**Calculated effective electron mass and band gap for crystals that contain aluminium**

We calculate the effective electron mass and band gap of 10 crystals that contain aluminium with LDA, running Quantum ESPRESSO 7.5, and collect the results in this table. All structures use geometries that r2SCAN relaxed beforehand. The calculations do not produce the mean atomic mass. We compute it from the formula. The band gaps here come from LDA, which usually gives smaller values than measurements do.

```
crystal,electron mass (mₑ),band gap (eV),mean atomic mass (u)
ZnAlSbTe (R3m),0.09,0.956,85.43
AlGa4In3N8 (Pm),0.12,0.769,47.65
InAlN2 (R3m),0.13,0.834,42.45
Al7Sb2As2P3 (R3m),0.34,0.300,48.23
ScAl2B5P8 (Cm),0.36,0.346,25.05
LaAlO3 (cubic perovskite),0.52,3.429,42.78
Sc5Al3N8 (P3m1),0.58,1.298,26.11
ScAlO3 (cubic perovskite),0.59,1.419,23.99
LaYAl2O6 (I-42m),0.62,3.567,37.78
YAlO3 (Imma),0.76,4.272,32.78
```

The effective electron mass ranges from 0.09 mₑ for ZnAlSbTe to 0.76 mₑ for YAlO3. As a rule, though not without exceptions, the band gap is larger where the effective electron mass is larger. Al7Sb2As2P3 breaks the pattern relative to ZnAlSbTe. Its effective electron mass is larger (0.34 mₑ against 0.09 mₑ), while its band gap is smaller (0.300 eV against 0.956 eV). The mean effective electron mass is 0.62 mₑ among the 4 crystals that contain oxygen and 0.27 mₑ among the others.